Calculated values (PBEsol, the unnamed code) of the elastic constant C13 and bulk modulus are tabulated for 15 crystals of space group P-6m2.

| crystal | C13 (GPa) | bulk modulus (GPa) |
|---|---|---|
| VW2N3 | 228.6 | 384.1 |
| HfNb5N6 | 170.2 | 329.5 |
| Zr2HfTaN4 | 155.6 | 289.9 |
| CuRu3 | 158.8 | 277.8 |
| ZrHfN2 | 134.3 | 271.5 |
| Al3Ru3W2 | 170.0 | 232.4 |
| Mo2AsP | 163.2 | 219.5 |
| Mo2SbAs | 152.2 | 177.8 |
| WP2 | 127.0 | 160.7 |
| Ni3Cu3Sn2 | 120.2 | 160.5 |
| Ti4AlInC2 | 62.4 | 142.8 |
| NiAg3 | 84.7 | 136.3 |
| BaAlSi | 23.7 | 51.7 |
| Ba2Ag2SbP | 28.7 | 50.5 |
| RbGe2AsBr2 | 27.4 | 36.1 |

As a rule, the elastic constant C13 rises with the bulk modulus in this table. An exception is Zr2HfTaN4: its bulk modulus is higher than that of Al3Ru3W2 (289.9 GPa against 232.4 GPa), yet its elastic constant C13 is lower (155.6 GPa against 170.0 GPa). The bulk modulus of VW2N3, 384.1 GPa, is the highest bulk modulus in the table. At the other end stands RbGe2AsBr2 with 36.1 GPa. A mean bulk modulus of 318.8 GPa is found for the 4 crystals that contain nitrogen, against 149.6 GPa for the rest.